### Data brief: band gaps of crystals of space group I4/mmm

The table lists the band gaps of 7 crystals of space group I4/mmm, calculated with LDA in FLEUR MaX-R8.1. The crystal structures had been relaxed with r2SCAN before these calculations. The mean atomic mass column followed directly from each formula and was not calculated. Band gaps calculated with LDA are usually smaller than measured ones.

\begin{tabular}{lrr}
\hline
crystal & band gap (eV) & mean atomic mass (u) \\
\hline
Ba2SiO4 & 2.9 & 52 \\
Sr2SiO4 & 4.0 & 38 \\
InSe & 0.0 & 97 \\
MgAu2 & 0.0 & 139 \\
Ca2SiO4 & 4.2 & 25 \\
TaPt2 & 0.0 & 190 \\
Sc2AlN3 & 0.2 & 26 \\
\hline
\end{tabular}

Down one group of the periodic table, the band gap fell steadily: Ca2SiO4 4.2 eV, Sr2SiO4 4.0 eV, Ba2SiO4 2.9 eV. Crystals with a larger band gap mostly had a lower mean atomic mass. An exception appeared between Ba2SiO4 and Sc2AlN3. The band gap was 2.9 eV for Ba2SiO4 and 0.2 eV for Sc2AlN3, but the mean atomic mass was 52 u and 26 u, so the mean atomic mass of Ba2SiO4 was higher. Averaged over the 3 crystals that contain oxygen, the band gap was 3.7 eV, against 0.1 eV for the rest.